# Table of minimum direct gaps for crystals of space group P-6m2

The minimum direct gaps shown here for 14 crystals of space group P-6m2 come from LDA calculations run in Quantum ESPRESSO 7.5. These calculations start from structures that were relaxed with PBE+D3(BJ) beforehand. The mean atomic mass isn't a calculated result. It follows directly from the formula.

| crystal | mean atomic mass (u) | minimum direct gap (eV) |
|---|---|---|
| B4PN3 | 15 | 0.3 |
| AlBN2 | 16 | 2.3 |
| B4AsN3 | 20 | 0.4 |
| GaAlN2 | 31 | 1.9 |
| Al2TeSe | 65 | 1.0 |
| WMoS4 | 68 | 1.5 |
| W3MoS8 | 75 | 1.5 |
| Mo2Se3S | 77 | 0.9 |
| WMo3Se8 | 92 | 1.4 |
| WMoSe4 | 99 | 1.3 |
| MoTeSe | 101 | 0.7 |
| W3MoSe8 | 107 | 1.3 |
| WMoTe2Se2 | 115 | 0.5 |
| WTeSe | 130 | 0.7 |

AlBN2 comes out on top for minimum direct gap with 2.3 eV, while B4PN3 sits at the bottom with 0.3 eV. In this table, the minimum direct gap and the mean atomic mass don't seem to be related in any clear way. For the 3 crystals that contain aluminium, the mean minimum direct gap comes to 1.7 eV. The remaining crystals average 1.0 eV.